**Calculated change in volume per atom, gap between filled and empty levels, distance to the site's neighbours and maximum atomic spin moment of point defects in crystals that contain bromine**

Here we collect calculated values of the change in volume per atom, gap between filled and empty levels, distance to the site's neighbours and maximum atomic spin moment for 10 point defects in crystals that contain bromine. Every value comes from PBE+D3(BJ) calculations run in VASP 6.6.1.

```
crystal	crystal structure	defect	change in volume (%)	gap between filled and empty levels (eV)	mean distance to neighbours (Å)	max. spin moment of an atom (μB)
BiBr3	P-31m	8.33% Te	-0.57	0.581	3.04	0.437
TiBr4	C2/c	6.25% S	-1.22	0.376	2.19	0.372
MgCdI2Br2	Pmm2	25% Te	1.34	0.300	2.77	0.429
PdBr2	C2/c	4.17% Te	-0.10	0.202	2.52	0.310
SbBr3	R-3	Sn-doped, cell of 32 atoms	-0.50	0.200	2.81	0.264
NbSeSBr2	C2/m	P-doped, cell of 30 atoms	-0.09	0.178	2.23	0.313
HgIBr	P-4m2	25% Te	-0.22	0.065	2.72	0.384
NiBr2	R-3m	25% In	6.27	0.000	2.68	1.253
Sb4S4I3Br	Pm	As-doped, cell of 24 atoms	0.73	0.000	2.74	0.157
AuBr	P4_2/ncm	6.25% Cd, +1.2% biaxial strain in the (001) plane	1.54	0.000	2.88	0.195
```

As a general trend, a crystal with a larger gap between filled and empty levels tends to have a smaller change in volume per atom. One case running against this is MgCdI2Br2 with 25% Te, whose gap between filled and empty levels (0.300 eV) exceeds that of HgIBr with 25% Te (0.065 eV) while its change in volume per atom (1.34 %) is larger than that of HgIBr with 25% Te (-0.22 %).